**Crystals that contain indium and their formation energy and density of states near the Fermi level**

For 14 crystals that contain indium, the formation energy and density of states near the Fermi level were calculated with PBE using Quantum ESPRESSO 7.5 and are given below.

```
crystal       structure  formation energy (eV/atom)  DOS within 0.2 eV of the Fermi level (states/eV per atom)
InNiCu         P6_3/mmc                        0.03                                                       0.48
In2CdGe2       I4_1/amd                        0.21                                                       0.45
Mg3InB            Pm-3m                        0.17                                                       0.42
GaInPt     half-Heusler                       -0.48                                                       0.42
In2Ag              R-3m                        0.05                                                       0.40
InAuSn2           P-3m1                       -0.08                                                       0.37
InAgAu3Bi         P-6m2                        0.04                                                       0.36
Al2InSb2N         I-4m2                       -0.01                                                       0.36
In3AuAs3P          Amm2                       -0.08                                                       0.36
LiInS            P4/mmm                       -0.58                                                       0.34
InAu2          P6_3/mmc                       -0.10                                                       0.28
InCuAu             Cmcm                       -0.05                                                       0.28
In2PTe             R-3m                       -0.17                                                       0.22
Rb2InAuI6        P4/mmm                       -0.88                                                       0.11
```

As a rule, crystals whose density of states near the Fermi level is higher also have a higher formation energy. The tendency is not followed by GaInPt and InCuAu. Although the density of states near the Fermi level of GaInPt is higher (0.42 states/eV per atom against 0.28 states/eV per atom), its formation energy is lower than that of InCuAu (-0.48 eV/atom against -0.05 eV/atom). The formation energy ranges from -0.88 eV/atom for Rb2InAuI6 to 0.21 eV/atom for In2CdGe2.